We calculated the elastic constant C44 and Poisson's ratio of 10 crystals of space group R3m. The method was PET-OMAD-S, and the program was UPET. The results fill the table below.

| crystal | C44 (GPa) | Poisson's ratio |
|---|---|---|
| Mg3Cd2Se2S3 | 12.9 | 0.371 |
| NaAsSe2 | 13.0 | 0.301 |
| Mg2Zn3Te3Se2 | 15.5 | 0.329 |
| Ge11Pb3 | 19.3 | 0.307 |
| Zn3Hg2SeS4 | 20.9 | 0.337 |
| MgSnTeSe | 30.7 | 0.285 |
| InBAs2 | 35.0 | 0.298 |
| InBPN | 42.9 | 0.288 |
| Y2Sc2GaN5 | 88.0 | 0.285 |
| TiTaVC2 | 95.0 | 0.263 |

As a rule, the Poisson's ratio goes down as the elastic constant C44 goes up. It is a tendency, not a law. Not every crystal fits. Zn3Hg2SeS4 has a higher elastic constant C44 than NaAsSe2, 20.9 GPa against 13.0 GPa. Yet its Poisson's ratio is higher, 0.337 against 0.301.